Computed values of the lattice parameter a and density of states near the Fermi level are given for 17 crystals of space group I4/mcm. We used PBE within VASP.

| crystal | a (Å) | DOS within 0.2 eV of the Fermi level (states/eV per atom) |
|---|---|---|
| Co2B | 4.9489 | 1.026 |
| CaRuO3 | 5.4345 | 0.520 |
| SrNbO3 | 5.7264 | 0.256 |
| Al2Cu | 6.0549 | 0.348 |
| Ta2Co | 6.1259 | 0.867 |
| Ga2Pt | 6.1379 | 0.395 |
| KAgF3 | 6.2066 | 0.249 |
| Ta2Ni | 6.2308 | 1.010 |
| RbAgF3 | 6.2911 | 0.229 |
| Sc2Co | 6.2999 | 1.237 |
| CaOsSe3 | 6.3355 | 0.645 |
| Ga2Au | 6.3593 | 0.343 |
| Zr2Ni | 6.5007 | 1.081 |
| CsAgF3 | 6.5429 | 0.225 |
| Zr2Ga | 6.7193 | 0.994 |
| MgHg2N2 | 7.4004 | 0.755 |
| Na2Zn | 7.7201 | 0.430 |

Sc2Co has the highest density of states near the Fermi level in the table, at 1.237 states/eV per atom. CsAgF3 has the lowest, at 0.225 states/eV per atom. The lattice parameter a and the density of states near the Fermi level show no clear relation in this table. Moving one element down its group gives KAgF3 0.249 states/eV per atom, RbAgF3 0.229 states/eV per atom, CsAgF3 0.225 states/eV per atom. The density of states near the Fermi level decreases steadily. Ga2Pt and Ta2Ni nearly match in lattice parameter a (6.1379 Å against 6.2308 Å). In density of states near the Fermi level they differ clearly (0.395 states/eV per atom against 1.010 states/eV per atom). The 3 crystals that contain cobalt have a mean density of states near the Fermi level of 1.043 states/eV per atom. The remaining crystals average 0.534 states/eV per atom.